# Calculated minimum direct gap and effective hole mass for crystals that contain oxygen

Each row holds one of 10 crystals that contain oxygen, with its minimum direct gap and effective hole mass as calculated by MS2 in GPAW. The crystal structures come from an earlier relaxation with PBE.

| crystal | minimum direct gap (eV) | hole mass (mₑ) |
|---|---|---|
| Li2TaNbO6 (R3) | 4.4 | 1.917 |
| Li2TaNbO6 (C2) | 4.2 | 1.587 |
| Si3SnO8 (Immm) | 3.8 | 1.411 |
| Sr3CaPtO6 (R-3c) | 2.7 | 1.783 |
| TiGeO3 (Amm2) | 2.6 | 0.752 |
| HfTi2SnO8 (Imm2) | 2.2 | 2.019 |
| MgCdSn2O6 (R3) | 1.9 | 2.229 |
| In2Ge2O7 (Fd-3m) | 1.4 | 1.770 |
| Ga2Ge2O7 (Fd-3m) | 0.9 | 1.531 |
| InCu7O4 (C2/m) | 0.6 | 1.438 |

The minimum direct gap varies without any clear dependence on the effective hole mass. The 3 crystals that contain germanium have a mean minimum direct gap of 1.6 eV. The others average 2.8 eV.